# Crystals that contain palladium: elastic constant C12, transverse speed of sound and maximum zone-centre phonon frequency without LO shift

The data set covers 7 crystals that contain palladium. Their elastic constant C12, transverse speed of sound and maximum zone-centre phonon frequency without LO shift are computed values, from PET-MAD-S 1.6 calculations run in UPET 0.3.1.

| crystal | C12 (GPa) | transverse speed of sound (km/s) | max. phonon at Γ, no LO shift (cm⁻¹) |
|---|---|---|---|
| CoPdSeO (R3m) | 94.6 | 2.42 | 584.38 |
| SrPd2AsP (I4mm) | 40.7 | 2.34 | 268.59 |
| Zr4PdPt3Ge4 (P-43m) | 118.8 | 2.29 | 226.57 |
| Ga3Pd4Si (R3) | 106.4 | 2.27 | 317.67 |
| PdSi (P2_13) | 136.1 | 1.63 | 269.67 |
| AgPdSnSb (P3m1) | 71.7 | 1.23 | 188.82 |
| Pd2Pb3 (P-3m1) | 55.3 | 1.06 | 102.39 |

The highest transverse speed of sound in the table belongs to CoPdSeO (2.42 km/s), and the lowest to Pd2Pb3 (1.06 km/s). Crystals with a higher transverse speed of sound generally also have a higher maximum zone-centre phonon frequency without LO shift, although the pattern is not without exceptions. One counter-example is SrPd2AsP, whose transverse speed of sound of 2.34 km/s is higher than the 2.27 km/s of Ga3Pd4Si. Even so, its maximum zone-centre phonon frequency without LO shift is lower, at 268.59 cm⁻¹ compared with 317.67 cm⁻¹.